## Calculated lattice parameter a and band gap for crystals with the wurtzite structure

This brief covers 7 crystals with the wurtzite structure. For each, it gives lattice parameter a and band gap. The values come from revPBE+D3(BJ) calculations run in CP2K 2026.2. revPBE+D3(BJ) usually underestimates band gaps relative to measurement.

| crystal | a (Å) | band gap (eV) |
|---|---|---|
| ZnS | 3.78 | 2.3 |
| ZnSe | 3.98 | 1.5 |
| CdS | 4.14 | 1.3 |
| ZnTe | 4.27 | 1.4 |
| CdSe | 4.31 | 0.7 |
| HgSe | 4.35 | 0.0 |
| InSb | 4.60 | 0.0 |

For lattice parameter a, InSb leads with 4.60 Å. ZnS comes last with 3.78 Å. The trend is negative. A larger band gap usually comes with a smaller lattice parameter a. ZnTe goes against this trend. Its band gap is larger than that of CdS, 1.4 eV against 1.3 eV. Yet its lattice parameter a is larger, 4.27 Å against 4.14 Å. Along ZnSe 3.98 Å, CdSe 4.31 Å, HgSe 4.35 Å, one element moves down a group. The lattice parameter a goes up without a break. A mean lattice parameter a of 4.01 Å holds for the 3 crystals that contain zinc. The remaining ones average 4.35 Å.